Calculated volume per atom and density of crystals that contain hafnium

We calculated the volume per atom and density of 13 crystals that contain hafnium with LDA, using GPAW, and list them in the following table. The mean atomic mass was obtained from the formula of each crystal, not calculated.

| crystal | volume per atom (Å³) | mean atomic mass (u) | density (g/cm³) |
|---|---|---|---|
| HfTiC2 (P3m1) | 13.0 | 63 | 8.0 |
| ZrHf3N4 (P4/mmm) | 11.2 | 85 | 12.6 |
| HfZnCu2 (Heusler) | 13.6 | 93 | 11.3 |
| Hf3TiO8 (P-4m2) | 10.3 | 59 | 9.6 |
| HfP (NiAs type) | 17.6 | 105 | 9.9 |
| HfAlAu2 (Heusler) | 17.1 | 150 | 14.5 |
| HfSnO3 (R-3) | 16.3 | 69 | 7.0 |
| HfGeO4 (Cmmm) | 10.7 | 53 | 8.1 |
| Zr2HfWSi4 (Pm) | 15.9 | 82 | 8.6 |
| Ba4ZrHfSi4O16 (P4) | 14.6 | 46 | 5.2 |
| HfInCu2 (Heusler) | 15.2 | 105 | 11.5 |
| HfSe2 (fluorite) | 22.0 | 112 | 8.5 |
| HfTiPb2O6 (I4/m) | 12.5 | 74 | 9.8 |

HfAlAu2 has the highest density (14.5 g/cm³) and Ba4ZrHfSi4O16 the lowest density (5.2 g/cm³). A higher mean atomic mass mostly goes with a higher density, though not in every case. HfSe2 runs against this trend: its mean atomic mass is higher than that of ZrHf3N4 (112 u against 85 u), yet its density is lower (8.5 g/cm³ against 12.6 g/cm³). Density is mean atomic mass over volume per atom, so the heavier atoms of HfSe2 are more than offset by their larger volume per atom (22.0 Å³ against 11.2 Å³). For this reason HfSe2 is less dense than ZrHf3N4. The same kind of exception is seen for HfSnO3 relative to Hf3TiO8. The mean atomic mass of HfSnO3 is higher at 69 u versus 59 u, yet its density of 7.0 g/cm³ is lower than the 9.6 g/cm³ found for Hf3TiO8. HfSnO3 is less dense than Hf3TiO8 even though its atoms are heavier. The reason is that they take up more room, with a volume per atom of 16.3 Å³ against 10.3 Å³. The 5 crystals that contain oxygen have a mean density of 7.9 g/cm³, the others one of 10.6 g/cm³.

Calculations of this kind do not show whether all of these crystals can be made. Some of them exist only on paper.